The table below lists the volume per atom, elastic constant C12 and elastic constant C13 of 12 crystals that contain selenium, calculated at the PET-OMAD-S level with UPET.

```
crystal	volume per atom (Å³)	C12 (GPa)	C13 (GPa)
WSeO6 (P4/mmm)	12.9	13	-10.79
WSeO6 (P4mm)	13.0	135	62.63
Ti2Ge2SeS (P4mm)	15.9	94	64.44
LiCuAg2Se2 (P-6m2)	16.4	91	65.90
WAsSe4 (I4_1/a)	21.3	54	70.76
Cd2SnSe3 (I4/mmm)	23.6	58	35.29
Mg4TeSeS2 (R3m)	25.9	38	31.93
Na2BeSnSe4 (I-42m)	26.0	40	25.15
Zn2CdSn3Se3S3 (P31m)	27.9	26	25.76
Cd6Te3Se2S (P3m1)	30.5	37	32.59
MgZnCd4Te4Se2 (P3m1)	30.8	33	29.26
MgCd5Te3Se3 (P3m1)	30.9	35	30.44
```

- The highest elastic constant C13 in the table is found for WAsSe4, at 70.76 GPa, and the lowest for WSeO6 (P4/mmm), at -10.79 GPa.
- A higher elastic constant C12 is mostly found in crystals whose elastic constant C13 is also higher.
- This trend does not hold for every pair, however. Of WAsSe4 and WSeO6 (P4mm), WAsSe4 has the higher elastic constant C13 (70.76 GPa against 62.63 GPa), yet its elastic constant C12 (54 GPa) is lower than that of WSeO6 (P4mm) (135 GPa).
- An additional exception appears for MgCd5Te3Se3 and Na2BeSnSe4, where the higher elastic constant C13 belongs to MgCd5Te3Se3 (30.44 GPa, as opposed to 25.15 GPa) even though the elastic constant C12 of MgCd5Te3Se3 is lower (35 GPa compared with 40 GPa).